Minimum optical phonon frequency, maximum zone-centre phonon frequency without LO shift, volume per atom and elastic constant C13 of crystals that contain phosphorus, a worked exercise

We begin with a table of 9 crystals that contain phosphorus, giving the minimum optical phonon frequency, maximum zone-centre phonon frequency without LO shift, volume per atom and elastic constant C13 of each as calculated with PET-MAD-S 1.6 in the program UPET.

```
crystal	min. optical phonon at Γ (cm⁻¹)	max. phonon at Γ, no LO shift (cm⁻¹)	volume per atom (Å³)	C13 (GPa)
CaPb2SbP (P3m1)	36	240.5	31.1	15.23
AlInP2 (P-4m2)	104	406.9	23.0	55.59
Ga3As2P (P3m1)	58	348.4	21.9	30.43
Sc2AlGaP4 (P4/mmm)	-56	339.6	18.1	42.84
AgPN2 (I-42d)	85	1067.7	11.1	143.78
Sr2ZnP2 (I4/mmm)	58	415.7	29.5	8.34
Zn6As3P (R-3m)	-47	278.4	19.5	48.26
Al4P2S3 (P-6m2)	66	424.8	18.8	34.06
Al3Ga2As4P (I-4m2)	64	432.0	22.4	49.91
```

At one end of the range of minimum optical phonon frequencies stands AlInP2, with 104 cm⁻¹. At the other end is Sc2AlGaP4, with -56 cm⁻¹. Crystals with a higher minimum optical phonon frequency tend, on the whole, to have a higher maximum zone-centre phonon frequency without LO shift as well. This does not hold for every pair. Although the minimum optical phonon frequency of AlInP2 (104 cm⁻¹) is higher than that of Al3Ga2As4P (64 cm⁻¹), the maximum zone-centre phonon frequency without LO shift of AlInP2 is lower: 406.9 cm⁻¹ against 432.0 cm⁻¹. In the table, a negative phonon frequency stands for an imaginary one. An imaginary frequency tells us that the structure is not stable in this form.